## Results: work function and surface energy for films with (010) faces that contain silicon

I used VASP 6.6.1 with LDA to calculate the work function and surface energy of the 10 films with (010) faces that contain silicon in this table.

\begin{tabular}{lrrrr}
\hline
crystal & crystal structure & film & work function (eV) & surface energy (J/m²) \\
\hline
CaHfSi2(010) & Amm2 & 4.0 Å & 3.835 & 1.70 \\
TiSi(010) & Pnma & 7.2 Å & 4.213 & 2.31 \\
TiSiGe(010) & Fdd2 & 4.3 Å & 4.389 & 1.87 \\
ZrTiSi4(010) & Pmmn & 5.4 Å & 4.601 & 1.96 \\
ZrPtSi(010) & Pnma & 7.8 Å & 4.680 & 2.64 \\
TiTaSi4(010) & P2\_1/m & 5.3 Å & 4.763 & 1.83 \\
Si4GeC(010) & Imm2 & 7.3 Å & 4.947 & 1.40 \\
NiPtSi2(010) & Pmc2\_1 & 11.5 Å & 4.965 & 2.44 \\
Ni2SiGe(010) & P2\_1/m & 8.4 Å & 5.006 & 2.04 \\
PtSi(010) & Pnma & 9.0 Å & 5.211 & 1.79 \\
\hline
\end{tabular}

Of all entries, PtSi(010) comes out with the largest work function (5.211 eV). The smallest work function is that of CaHfSi2(010), at 3.835 eV. I see no clear relation between work function and surface energy in this table. The 3 crystals that contain platinum have a mean work function of 4.952 eV, the others one of 4.536 eV.